## Table of change in volume per atom, maximum atomic spin moment and distance to the site's neighbours: point defects in crystals that contain nickel

For 11 point defects in crystals that contain nickel I calculated the change in volume per atom, maximum atomic spin moment and distance to the site's neighbours with PBEsol, using the unnamed code. The results are in the table.

| crystal | crystal structure | defect | change in volume (%) | max. spin moment of an atom (μB) | mean distance to neighbours (Å) |
|---|---|---|---|---|---|
| MnNi2Sb | Heusler | Sn-doped, cell of 32 atoms | -0.108 | 3.433 | 2.61 |
| Fe3CoNi4Pd4 | Pmm2 | 8.33% Mn | 0.317 | 3.262 | 2.58 |
| FeNiPt2 | P4/mmm | Cu-doped, cell of 32 atoms | -0.208 | 3.166 | 2.67 |
| Fe3Ni4Pd3Pt2 | P2/m | 25% Cu | 0.606 | 3.122 | 2.63 |
| NiRuSi | Pm | Mn-doped, cell of 24 atoms | 0.645 | 2.582 | 2.61 |
| FeCo3Ni3Ge | P4mm | Al-doped, cell of 32 atoms | 0.433 | 2.516 | 2.49 |
| FeNiCu | P3m1 | Pt-doped, cell of 27 atoms | 1.821 | 2.459 | 2.55 |
| Ni2SiO4 | spinel | S-doped, cell of 28 atoms | 4.389 | 1.583 | 2.10 |
| NiF2 | rutile | S-doped, −0.8% biaxial strain in the (001) plane, cell of 24 atoms | 1.734 | 1.560 | 2.09 |
| CoNiCu4 | R-3m | Ga-doped, cell of 24 atoms | 1.492 | 1.498 | 2.40 |
| NiCuO4 | Imma | Ga-doped, cell of 24 atoms | 1.374 | 0.140 | 1.98 |

- Cu-doped FeNiPt2 has the largest distance to the site's neighbours in the table, 2.67 Å, and Ga-doped NiCuO4 has the smallest distance to the site's neighbours, 1.98 Å.
- Sorting by maximum atomic spin moment roughly sorts by distance to the site's neighbours too, since larger maximum atomic spin moments tend to come with larger distances to the site's neighbours.
- I note Sn-doped MnNi2Sb against Cu-doped FeNiPt2 as an exception: the maximum atomic spin moment is 3.433 μB vs. 3.166 μB, so the maximum atomic spin moment of Sn-doped MnNi2Sb is larger, while its distance to the site's neighbours, 2.61 Å, is smaller than the 2.67 Å I get for Cu-doped FeNiPt2.
- I see the same break in the pattern for Fe3CoNi4Pd4 with 8.33% Mn compared with Fe3Ni4Pd3Pt2 with 25% Cu. Fe3CoNi4Pd4 with 8.33% Mn has a larger maximum atomic spin moment, 3.262 μB to 3.122 μB, while its distance to the site's neighbours (2.58 Å) is smaller than that of Fe3Ni4Pd3Pt2 with 25% Cu (2.63 Å).
- I split the table: the 5 crystals that contain iron average 2.58 Å in distance to the site's neighbours, the remaining ones 2.30 Å.